The table lists the maximum zone-centre phonon frequency without LO shift, shear modulus and minimum optical phonon frequency of 11 crystals of three elements, calculated with GFN1-xTB in tblite.

\begin{tabular}{lrrr}
\hline
crystal & max. phonon at Γ, no LO shift (cm⁻¹) & shear modulus (GPa) & min. optical phonon at Γ (cm⁻¹) \\
\hline
B4AsP3 (R3m) & 773.69 & 133.7 & 127 \\
Si3SnC4 (Pmm2) & 850.22 & 117.9 & 144 \\
Ge4Sn5C (R3m) & 511.53 & 15.1 & 21 \\
Ti4C3N (Pm-3m) & 537.64 & 136.7 & 225 \\
V3CN2 (C2/m) & 511.48 & 92.0 & 92 \\
NbSi5C6 (P3m1) & 820.88 & 99.7 & 76 \\
Ge3Sn4Pb (P3m1) & 233.10 & 16.2 & 16 \\
AlIn4P5 (R3m) & 370.08 & 26.4 & 35 \\
HfTi7N8 (P2/m) & 456.46 & 107.9 & 98 \\
In7As2P5 (Imm2) & 349.94 & 21.9 & 21 \\
In2AsP (C2) & 335.64 & 18.8 & 31 \\
\hline
\end{tabular}

Of all entries, Ti4C3N reaches the highest minimum optical phonon frequency (225 cm⁻¹), while Ge3Sn4Pb stays at the lowest (16 cm⁻¹). In most pairs of crystals, the one with the higher minimum optical phonon frequency also has the higher shear modulus. Compare Si3SnC4 with B4AsP3: Si3SnC4 has the higher minimum optical phonon frequency (144 cm⁻¹ versus 127 cm⁻¹) but the lower shear modulus (117.9 GPa versus 133.7 GPa).